Calculations with r2SCAN in VASP 6.6.1 provided the density of states near the Fermi level and maximum shift of a host atom of 7 point defects in crystals that contain arsenic, which are listed in the table below.

| crystal | crystal structure | defect | DOS within 0.4 eV of the Fermi level (states/eV per atom) | max. shift of a host atom (Å) |
|---|---|---|---|---|
| TaNb5As6 | P-6m2 | As vacancy (site 3 of 3), cell of 35 atoms | 0.31 | 0.04 |
| TaSiAs | P4/nmm | Ta-on-As antisite, cell of 24 atoms | 0.27 | 0.09 |
| LuZnCuAs2 | P3m1 | Cu interstitial, cell of 31 atoms | 0.16 | 0.15 |
| AlIn2As2N | Imm2 | N vacancy, cell of 29 atoms | 0.13 | 0.89 |
| AlBSbAs | R3m | Al-on-B antisite, cell of 28 atoms | 0.12 | 0.27 |
| GaB2As3 | P3m1 | B-on-As antisite (site 5 of 6), cell of 36 atoms | 0.12 | 0.52 |
| Ag3AsS4 | P-43m | Ag interstitial, cell of 33 atoms | 0.10 | 1.34 |

The table shows a tendency for the maximum shift of a host atom to be smaller in crystals whose density of states near the Fermi level is higher. One counterexample is the N vacancy in AlIn2As2N, whose density of states near the Fermi level of 0.13 states/eV per atom is higher than that of the Al-on-B antisite in AlBSbAs (0.12 states/eV per atom). Its maximum shift of a host atom of 0.89 Å is nevertheless larger than the 0.27 Å found for the Al-on-B antisite in AlBSbAs. Among these crystals, the Ag interstitial in Ag3AsS4 has the largest maximum shift of a host atom, at 1.34 Å, and the As vacancy in TaNb5As6 the smallest, at 0.04 Å.